Below are maximum zone-centre phonon frequency without LO shift, longitudinal speed of sound and formation energy of 8 crystals of two elements. All values come from PET-OMat-S+D3(BJ) calculations run in UPET.

| crystal | max. phonon at Γ, no LO shift (cm⁻¹) | longitudinal speed of sound (km/s) | formation energy (eV/atom) |
|---|---|---|---|
| AlN (zinc blende) | 654.9 | 10.619 | -1.5352 |
| BaSe3 (C2/m) | 173.8 | 3.569 | -1.0587 |
| BaSe3 (P4/mbm) | 173.8 | 3.609 | -1.0257 |
| CdS (wurtzite) | 296.3 | 4.092 | -0.6850 |
| ZnSe (zinc blende) | 209.2 | 4.338 | -0.6573 |
| GaN (zinc blende) | 528.9 | 7.255 | -0.6158 |
| InN (wurtzite) | 554.9 | 5.478 | -0.0509 |
| P2Se3 (R-3m) | 355.0 | 3.649 | 0.0305 |

The longitudinal speed of sound is highest for AlN and lowest for BaSe3 (C2/m), at 10.619 km/s and 3.569 km/s. As a rule, though not without exceptions, a crystal with a higher longitudinal speed of sound also has a higher maximum zone-centre phonon frequency without LO shift. ZnSe and P2Se3 run against this: ZnSe has the higher longitudinal speed of sound (4.338 km/s against 3.649 km/s), yet its maximum zone-centre phonon frequency without LO shift is lower, 209.2 cm⁻¹ against 355.0 cm⁻¹.